The table lists 9 crystals of space group Pc that contain sulfur with their band gap, formation energy and volume per atom. We calculated these values with rev-vdW-DF2, using VASP 6.6.1. Unlike the other columns, the mean atomic mass comes from the formula.

```
crystal	band gap (eV)	mean atomic mass (u)	formation energy (eV/atom)	volume per atom (Å³)
PdPtSe2S2	0.17	87	-0.3031	21.055
Sn2Se3S	0.47	84	-0.3775	25.486
Pd2Se3S	0.00	80	-0.2789	20.620
SnSeS	1.02	77	-0.3255	28.915
GeSnSeS	0.84	76	-0.4203	24.206
Ge4Se3S	0.78	70	-0.2817	22.864
As4SeS	0.00	68	0.0415	22.025
Pd2SeS3	0.00	65	-0.3434	19.532
GeSeS	1.22	61	-0.3036	25.947
```

At 28.915 Å³, SnSeS shows the largest volume per atom of the set. Pd2SeS3 shows the smallest, with 19.532 Å³. In most cases, the crystals with a larger band gap also have a larger volume per atom. Compare PdPtSe2S2 with As4SeS. The band gap is larger for PdPtSe2S2 (0.17 eV against 0.00 eV). The volume per atom is smaller for PdPtSe2S2 (21.055 Å³ against 22.025 Å³).